Listed here are 13 crystals of two elements together with their Fermi velocity, density of states near the Fermi level and mean nearest-neighbour distance. The calculations used r2SCAN as implemented in the unnamed plane-wave code. Mean atomic masses come straight from the formulas, not from the calculations.

| crystal | mean Fermi velocity (×10⁵ m/s) | DOS within 0.2 eV of the Fermi level (states/eV per atom) | mean nearest-neighbour distance (Å) | mean atomic mass (u) |
|---|---|---|---|---|
| CoN (zinc blende) | 4.98 | 0.720 | 1.8249 | 36.5 |
| FeSi (CsCl type) | 1.74 | 0.316 | 2.3616 | 42.0 |
| AlCu2 (I4/mmm) | 10.96 | 0.219 | 2.5210 | 51.4 |
| TiGe (R-3m) | 3.91 | 0.837 | 2.7411 | 60.2 |
| CoAs (NiAs type) | 5.08 | 0.596 | 2.3889 | 66.9 |
| Cu3Pt (P-6m2) | 8.75 | 0.336 | 2.5462 | 96.4 |
| NbCd3 (Cu3Au type) | 4.94 | 0.409 | 3.0204 | 107.5 |
| NiIr (R-3m) | 4.01 | 1.304 | 2.5681 | 125.5 |
| MnAu (CsCl type) | 9.29 | 0.409 | 2.7816 | 126.0 |
| NbW (CsCl type) | 7.95 | 0.603 | 2.7948 | 138.4 |
| TaPd (CsCl type) | 4.03 | 1.241 | 2.7803 | 143.7 |
| RhIr (R-3m) | 6.31 | 1.103 | 2.7000 | 147.6 |
| ZrAu2 (I4/mmm) | 2.58 | 0.547 | 2.9117 | 161.7 |

Crystals with a higher mean atomic mass mostly have a larger mean nearest-neighbour distance as well. RhIr and NbCd3 go against this: RhIr has the higher mean atomic mass of the two (147.6 u against 107.5 u), yet its mean nearest-neighbour distance is smaller, 2.7000 Å against 3.0204 Å. Mean nearest-neighbour distance ranges from 1.8249 Å for CoN up to 3.0204 Å for NbCd3.